The band gap and density of 14 crystals that contain oxygen follow. They were calculated with CP2K, using rev-vdW-DF2. Unlike the other columns, the mean atomic mass follows from the formula.

\begin{tabular}{lrrrr}
\hline
crystal & structure & band gap (eV) & mean atomic mass (u) & density (g/cm³) \\
\hline
BNO4 & I-4 & 5.996 & 15 & 3.02 \\
SrTiO3 & I4/mcm & 1.833 & 37 & 5.03 \\
Zr2SiGeO8 & I-4 & 3.937 & 34 & 5.51 \\
ZrO2 & P4\_2/nmc & 4.001 & 41 & 5.96 \\
BaSr2Nb3O9 & P4/mmm & 0.000 & 49 & 5.98 \\
Ba2ZrTiO6 & P4/mmm & 1.754 & 51 & 6.00 \\
In3Cu5O4 & Cm & 0.000 & 61 & 6.14 \\
ReO3 & ReO3 type & 0.000 & 59 & 7.35 \\
Ta2O5 & Pmmn & 2.272 & 63 & 7.63 \\
CsOs2O6 & Fd-3m & 0.000 & 68 & 7.69 \\
Ru2BiAsO6 & R3 & 0.000 & 58 & 8.02 \\
W2SiGeO8 & Pmmm & 0.000 & 50 & 8.12 \\
Lu4Ti3O12 & R-3 & 2.656 & 54 & 8.16 \\
WO2 & fluorite & 0.000 & 72 & 12.14 \\
\hline
\end{tabular}

There is a positive tendency. Where the mean atomic mass is higher, the density is mostly higher too. An exception: In3Cu5O4 has a higher mean atomic mass than W2SiGeO8 (61 u against 50 u). Its density is lower all the same (6.14 g/cm³ against 8.12 g/cm³). In3Cu5O4 is less dense than W2SiGeO8 because its atoms take up more room. The volumes per atom are 16.368 Å³ and 10.164 Å³. This more than offsets the heavier atoms of In3Cu5O4. The tendency also fails for Ta2O5 compared with Lu4Ti3O12. Ta2O5 has the higher mean atomic mass (63 u against 54 u). Its density is nevertheless lower (7.63 g/cm³ against 8.16 g/cm³). The atoms of Ta2O5 are heavier on average, yet Ta2O5 is less dense than Lu4Ti3O12. The reason is volume. The volume per atom is 13.739 Å³ for Ta2O5 and 11.091 Å³ for Lu4Ti3O12. Density is mean atomic mass over volume per atom, so the larger volume decides it. The density ranges from 3.02 g/cm³ for BNO4 to 12.14 g/cm³ for WO2.